**Values of density of states near the Fermi level, outward shift of the neighbours and maximum shift of a host atom in phosphorus vacancies in crystals that contain phosphorus**

Using the unnamed code and r2SCAN, we obtained the density of states near the Fermi level, outward shift of the neighbours and maximum shift of a host atom of 17 phosphorus vacancies in crystals that contain phosphorus, listed in the table that follows.

```
crystal,crystal structure,defect,DOS within 0.4 eV of the Fermi level (states/eV per atom),mean outward shift of neighbours (Å),max. shift of a host atom (Å)
TaNb7As2P6,Cm,"P vacancy (site 1 of 6), cell of 31 atoms",0.3,0.030,0.06
TaNbAsP,Imm2,"P vacancy, cell of 35 atoms",0.3,0.024,0.06
AlP,NiAs type,"P vacancy, cell of 47 atoms",0.1,0.054,0.07
Ta2WMoP4,Amm2,"P vacancy (next to 1 Mo, 4 Ta and 1 W), cell of 23 atoms",0.4,0.011,0.07
GaNi7P2,I4/mmm,"P vacancy, cell of 49 atoms",0.5,-0.051,0.08
NiMoP2,P6_3/mmc,"P vacancy, cell of 31 atoms",0.4,0.049,0.11
CaCuP,P6_3/mmc,"P vacancy, cell of 23 atoms",0.3,0.132,0.13
LiNi2P2,I4/mmm,"P vacancy, cell of 24 atoms",0.5,0.048,0.14
WP2,Cmc2_1,"P vacancy (5-fold site), cell of 35 atoms",0.3,0.152,0.17
Sc7P3,P6_3mc,"P vacancy, cell of 39 atoms",0.9,-0.030,0.19
Ga5AsP2N2,R3m,"P vacancy (site 2 of 2), cell of 39 atoms",0.1,-0.108,0.21
Mg4P2Se,P4/mmm,"P vacancy, cell of 27 atoms",0.2,0.231,0.25
AlGaPN,R3m,"P vacancy, cell of 51 atoms",0.1,0.215,0.45
SrZrNi4P4,C2/m,"P vacancy (site 1 of 2), cell of 29 atoms",0.4,0.166,0.45
In4As2PN,R3m,"P vacancy, cell of 31 atoms",0.1,-0.144,0.67
CaZnNiP2,I-4m2,"P vacancy, cell of 24 atoms",0.4,-0.209,0.67
Al3In3Sb2AsP3,Pmm2,"P vacancy (next to 3 Al and 1 In), cell of 47 atoms",0.1,-0.452,2.49
```

We find no clear relation between the maximum shift of a host atom and the outward shift of the neighbours in this table. At the top end of the outward shift of the neighbours values sits the P vacancy in Mg4P2Se with 0.231 Å. At the bottom end is the P vacancy in Al3In3Sb2AsP3 with -0.452 Å. Of the crystals listed, 5 contain arsenic. Their outward shift of the neighbours averages -0.130 Å, against 0.064 Å for the remaining ones.